# Computed transverse speed of sound, elastic constant C11 and Poisson's ratio for crystals of three elements

What follows is a table of 9 crystals of three elements with their transverse speed of sound, elastic constant C11 and Poisson's ratio, each value calculated with PET-OMat-S+D3(BJ) in UPET.

<table>
<tr><th>crystal</th><th>structure</th><th>transverse speed of sound (km/s)</th><th>C11 (GPa)</th><th>Poisson's ratio</th></tr>
<tr><td>SnSO</td><td>P2_13</td><td>1.9</td><td>140.2</td><td>0.40</td></tr>
<tr><td>Cd2TeS</td><td>P3m1</td><td>1.5</td><td>65.0</td><td>0.38</td></tr>
<tr><td>ZnCd2Te3</td><td>I-4m2</td><td>1.6</td><td>65.7</td><td>0.35</td></tr>
<tr><td>TiPdGe</td><td>half-Heusler</td><td>2.7</td><td>200.0</td><td>0.34</td></tr>
<tr><td>Zn4Te3Se</td><td>P-43m</td><td>1.9</td><td>67.2</td><td>0.32</td></tr>
<tr><td>In6As5N</td><td>P31m</td><td>2.1</td><td>95.7</td><td>0.31</td></tr>
<tr><td>KMnF3</td><td>cubic perovskite</td><td>3.0</td><td>119.8</td><td>0.30</td></tr>
<tr><td>TiCoBi</td><td>half-Heusler</td><td>2.6</td><td>252.9</td><td>0.29</td></tr>
<tr><td>AlBN2</td><td>P3m1</td><td>6.5</td><td>421.5</td><td>0.26</td></tr>
</table>

The transverse speed of sound and the elastic constant C11 broadly go together here, so that a higher transverse speed of sound usually comes with a higher elastic constant C11. An example that does not follow the pattern is KMnF3, whose transverse speed of sound of 3.0 km/s exceeds the 2.6 km/s of TiCoBi, while the elastic constant C11 of KMnF3 (119.8 GPa) is lower than that of TiCoBi (252.9 GPa).